Results for maximum gap near the Fermi level and defect formation energy of point defects in crystals that contain antimony

Calculated values of the maximum gap near the Fermi level and defect formation energy are reported here for 9 point defects in crystals that contain antimony. All calculations were carried out in SIESTA 5.4.2 at the PBE level.

| crystal | crystal structure | defect | max. gap near the Fermi level (eV) | defect formation energy (eV) |
|---|---|---|---|---|
| PbSb2O6 | P-31m | Sb vacancy, cell of 26 atoms | 1.086 | 10.90 |
| Al3SbAs2 | P3m1 | Al-on-As antisite (site 4 of 4), cell of 36 atoms | 0.363 | 3.33 |
| AlSb | Cmc2_1 | Al interstitial, −1% biaxial strain in the (10-10) plane, cell of 33 atoms | 0.952 | 2.64 |
| GaInSbP | P3m1 | P-on-In antisite, −2.4% biaxial strain in the (0001) plane, cell of 36 atoms | 0.204 | 1.91 |
| In2BiSbTe6 | – | In vacancy (site 2 of 2), sheet, cell of 19 atoms | 0.325 | 1.61 |
| GeSb4Te7 | P-3m1 | Te interstitial, cell of 37 atoms | 0.264 | 1.55 |
| Na2MnZnSb2 | P-4m2 | Zn vacancy, cell of 23 atoms | 0.372 | 1.27 |
| ScBi2SbTe4Se2 | – | Sb-on-Bi antisite (6-fold site), sheet, cell of 20 atoms | 0.903 | 0.30 |
| GaAgSbCl | R3m | Ag vacancy, cell of 27 atoms | 0.672 | 0.06 |

The values show no evident connection between the maximum gap near the Fermi level and the defect formation energy. The maximum gap near the Fermi level ranges from 0.204 eV for the P-on-In antisite in GaInSbP to 1.086 eV for the Sb vacancy in PbSb2O6. All defects are neutral. Their energies are given for atoms exchanged with the pure elements.